Calculated formation energy and Fermi velocity for crystals that contain germanium

The table lists formation energy and Fermi velocity for 13 crystals that contain germanium, calculated with r2SCAN+rVV10 in the unnamed plane-wave code.

```
crystal             formation energy (eV/atom)  mean Fermi velocity (×10⁵ m/s)
CdGeCO (P3m1)                             0.41                             3.2
ZnGeN2 (P-6m2)                            0.62                             3.6
SrGeCO (P3m1)                             0.12                             2.0
ZnGeSe2 (P4mm)                           −0.08                             5.6
InGe (zinc blende)                        0.28                             7.3
CdGeSe2 (P4mm)                           −0.09                             4.0
GeSnTe2 (P4mm)                            0.09                             5.0
ScInGeS (P3m1)                           −0.85                             2.7
PtGe (zinc blende)                       −0.14                             9.9
SnGeSiC (R3m)                             0.25                             8.9
MoGeO2 (R-3m)                            −1.34                             6.6
CuGeAsTe (R3m)                           −0.04                             4.5
ZrWGe2 (P-6m2)                            0.01                             3.9
```

Of all entries, PtGe has the highest Fermi velocity, 9.9 ×10⁵ m/s, and SrGeCO the lowest Fermi velocity, 2.0 ×10⁵ m/s. In this set, formation energy does not follow Fermi velocity in any clear way.

Calculations like these say nothing on whether all the crystals can be made. Some of them exist only on paper.